The table lists work function and density of states near the Fermi level for 13 films that contain silicon. All values were calculated with WC in SIESTA 5.4.2. Before these calculations, all crystal structures had been relaxed with PBE.

| crystal | crystal structure | film | work function (eV) | DOS within 0.2 eV of the Fermi level (states/eV per atom) |
|---|---|---|---|---|
| Pt2Si(100) | I4/mmm | 6.0 Å | 5.101 | 0.314 |
| TaReSi4(100) | C2/m | 11.9 Å | 5.013 | 0.443 |
| Pt2SiGe(100) | Pmn2_1 | 5.5 Å | 4.756 | 0.451 |
| MoSi3C4(11-20) | P3m1 | 4.7 Å | 4.753 | 0.305 |
| Si2Ge2SnC(100) | Imm2 | 5.8 Å | 4.736 | 0.305 |
| PdSi(001) | P2_13 | 7.3 Å | 4.648 | 0.335 |
| Si4Ge2SnC3(11-20) | R3m | 7.0 Å | 4.519 | 0.209 |
| ZnCo3Si5(11-20) | P3m1 | 3.8 Å | 4.494 | 0.682 |
| TiVCo2Si2(010) | P2_1/m | 5.5 Å | 4.448 | 1.305 |
| NbNiSi(110) | half-Heusler | 6.0 Å | 4.373 | 0.564 |
| TiTa2Si6(001) | C222 | 6.6 Å | 4.066 | 0.969 |
| ZrTiSi2(100) | Pmn2_1 | 7.5 Å | 3.532 | 0.594 |
| Ti3CuSi2(100) | – | 10 Å, Cu at the surface | 2.497 | 0.787 |

Pt2Si(100) has the largest work function in the table, 5.101 eV. Ti3CuSi2(100) has the smallest work function, 2.497 eV. Crystals with a larger work function mostly have a lower density of states near the Fermi level. Not every pair fits. For TaReSi4(100) the work function is 5.013 eV, for Si4Ge2SnC3(11-20) it is 4.519 eV, so TaReSi4(100) has the larger work function. Its density of states near the Fermi level, 0.443 states/eV per atom, is still higher than that of Si4Ge2SnC3(11-20), 0.209 states/eV per atom. The work function of Si4Ge2SnC3(11-20) (4.519 eV) is close to that of TiVCo2Si2(010) (4.448 eV). The density of states near the Fermi level, though, is 0.209 states/eV per atom for Si4Ge2SnC3(11-20) and 1.305 states/eV per atom for TiVCo2Si2(010). Averaged over the 4 crystals that contain titanium, the work function is 3.636 eV. For the others it is 4.710 eV.